## Mean nearest-neighbour distance and density across crystals that contain germanium

This table gives mean nearest-neighbour distance and density for 9 crystals that contain germanium. Calculations done in LAMMPS at the rigid-ion Morse level.

```
crystal            mean nearest-neighbour distance (Å)  density (g/cm³)
Li4Si3GeO10 (P1)                                 1.678             2.66
GeO2 (P6_3/mmc)                                  1.717             2.78
Ti2GeSnO8 (R3m)                                  1.764             2.40
Si2GeSnO8 (Pmmm)                                 1.838             5.49
Li4GeO4 (Cmcm)                                   1.842             3.09
ZrSiGeSnO8 (Pm)                                  1.884             5.73
Mg2Ge3O8 (P6_3mc)                                1.899             4.82
TiGeO4 (P2_1/c)                                  1.906             5.15
SiGeSn6O16 (Immm)                                1.944             6.64
```

Where the mean nearest-neighbour distance is larger, the density is mostly higher as well. One case that does not fit: Mg2Ge3O8 against Si2GeSnO8. The mean nearest-neighbour distance of Mg2Ge3O8 is larger (1.899 Å against 1.838 Å). Its density is lower (4.82 g/cm³ against 5.49 g/cm³). Similar mean nearest-neighbour distance, different density: Si2GeSnO8 (1.838 Å, 5.49 g/cm³) and Li4GeO4 (1.842 Å, 3.09 g/cm³). For mean nearest-neighbour distance, SiGeSn6O16 is at the top with 1.944 Å and Li4Si3GeO10 at the bottom with 1.678 Å.